Each row of the table is one of 10 crystals that contain caesium. The columns give the effective electron mass and volume per atom. All entries were obtained with PBEsol+D3(BJ) in SIESTA.

| crystal | electron mass (mₑ) | volume per atom (Å³) |
|---|---|---|
| CsCdCO3F (P-6m2) | 0.380 | 15.16 |
| Cs2InBiF6 (Fm-3m) | 0.380 | 21.75 |
| Cs4SeS4 (P-43m) | 2.799 | 34.85 |
| Cs2CuBiF6 (Fm-3m) | 0.925 | 17.59 |
| Cs2LiBiCl6 (P4/mmm) | 0.211 | 29.50 |
| CsRbTl2BrCl5 (Imm2) | 0.206 | 33.42 |
| Cs2NaBiF6 (Fm-3m) | 1.520 | 18.40 |
| Cs2AgBiF6 (Fm-3m) | 0.730 | 19.64 |
| Cs2NaLaBr4Cl2 (I4/mmm) | 1.125 | 34.02 |
| CsLiSnN2 (P-4m2) | 0.216 | 18.70 |

The effective electron mass ranges from 0.206 mₑ for CsRbTl2BrCl5 to 2.799 mₑ for Cs4SeS4. A crystal's effective electron mass gives no clear hint of its volume per atom in this set.